The table lists the band gaps of 15 crystals of two elements, as calculated with revPBE+D3(BJ) in GPAW. Structures relaxed beforehand with PBEsol were used. Unlike the other values, the mean atomic mass is obtained from the formula alone.

```
crystal	structure	band gap (eV)	mean atomic mass (u)
ZnBi	Pbca	0.0	137.2
InN	zinc blende	0.0	64.4
Ba2Sb	I4/mmm	0.0	132.1
AlAg	WC type	0.0	67.4
Ca2Sb	I4/mmm	0.0	67.3
Mg2Sb	I4/mmm	0.0	56.8
GaSb	wurtzite	0.2	95.7
ZnP4	P4_12_12	0.8	37.9
BP	wurtzite	1.1	20.9
BAs	wurtzite	1.3	42.9
In2O3	R-3c	1.3	55.5
BaS2	C2/c	1.6	67.2
Ge3N4	P6_3/m	2.2	39.1
BN	wurtzite	5.5	12.4
Al2O3	R-3c	6.2	20.4
```

A tendency is seen for the band gap to be smaller in crystals whose mean atomic mass is higher. BaS2 does not follow this tendency. Compared with ZnP4, it has the higher mean atomic mass (67.2 u against 37.9 u), but the larger band gap (1.6 eV against 0.8 eV). With revPBE+D3(BJ), band gaps are usually obtained smaller than those measured.